# Crystals that contain ruthenium compared by density of states near the Fermi level and net spin moment per atom

Collected here are 11 crystals that contain ruthenium together with their density of states near the Fermi level and net spin moment per atom, as calculated in VASP with revTPSS. All structures had been relaxed with PBEsol before the properties were calculated with a different method. The column with the mean atomic mass comes from the formula of each crystal, not from the calculations.

```
crystal	DOS within 0.2 eV of the Fermi level (states/eV per atom)	net moment per atom (μB)	mean atomic mass (u)
Sr2HfRuO6 (I4/m)	0.26	0.200	55
RuPbO3 (cubic perovskite)	0.41	0.360	71
SrRuO3 (cubic perovskite)	1.01	0.000	47
Al5CoCuIrRu2 (Pm)	0.29	0.031	65
Sr2ZrRuO6 (C2/m)	0.52	0.005	46
Co2RhRu (P3m1)	1.03	0.809	80
La2AlRuO6 (I4/m)	0.41	0.100	50
SrRu2PbO6 (Imm2)	0.40	0.371	59
Zr2VRu3Si3 (Amm2)	0.59	0.152	69
Co2NiRu (Cmmm)	1.33	0.939	69
Fe2NiRu2 (I4mm)	1.18	1.061	75
```

The net spin moment per atom ranges from 0.000 μB for SrRuO3 up to 1.061 μB for Fe2NiRu2. The mean atomic mass and the net spin moment per atom largely go together: a higher mean atomic mass usually comes with a larger net spin moment per atom. Not every pair fits, however. Compared with SrRu2PbO6, Zr2VRu3Si3 has the higher mean atomic mass, 69 u against 59 u, and still its net spin moment per atom of 0.152 μB is smaller than the 0.371 μB of SrRu2PbO6. Among the crystals, 6 contain oxygen. Their net spin moment per atom averages 0.173 μB, while that of the others averages 0.598 μB.